This brief covers 11 point defects in crystals that contain selenium. Their change in volume per atom and distance to the site's neighbours were calculated with PBE, run in VASP.

\begin{tabular}{lrrrr}
\hline
crystal & crystal structure & defect & change in volume (\%) & mean distance to neighbours (Å) \\
\hline
Cd5TeSe4 & I-4m2 & 25\% Bi & 5.312 & 2.96 \\
Zn5Se2S3 & Cm & 6.67\% Ga & 1.716 & 2.50 \\
Zn2Hg2SeS3 & P3m1 & In-doped, cell of 48 atoms & 1.648 & 2.64 \\
PtSnSe & P2\_13 & Bi-doped, cell of 24 atoms & 1.233 & 2.74 \\
Zn5HgSe3S3 & P3m1 & As-doped, cell of 36 atoms & 0.580 & 2.52 \\
Ga2CdSe4 & I-4 & 10\% Si, −0.5\% biaxial strain in the (001) plane & 0.495 & 2.33 \\
MgZnSe2 & P3m1 & As-doped, cell of 32 atoms & 0.250 & 2.61 \\
Zn4CdSe5 & R3m & 20\% As & -0.380 & 2.50 \\
Pb6Se5S & P2/m & 8.33\% In & -1.202 & 3.03 \\
Sn4PbSe5 & I4/mmm & 12.5\% Cu & -2.018 & 2.87 \\
MgHg2Te2Se & P3m1 & 25\% Ag & -2.847 & 2.71 \\
\hline
\end{tabular}

The data show no evident relation between the distance to the site's neighbours and the change in volume per atom. Pb6Se5S with 8.33% In has the largest distance to the site's neighbours (3.03 Å), while Ga2CdSe4 with 10% Si has the smallest distance to the site's neighbours (2.33 Å).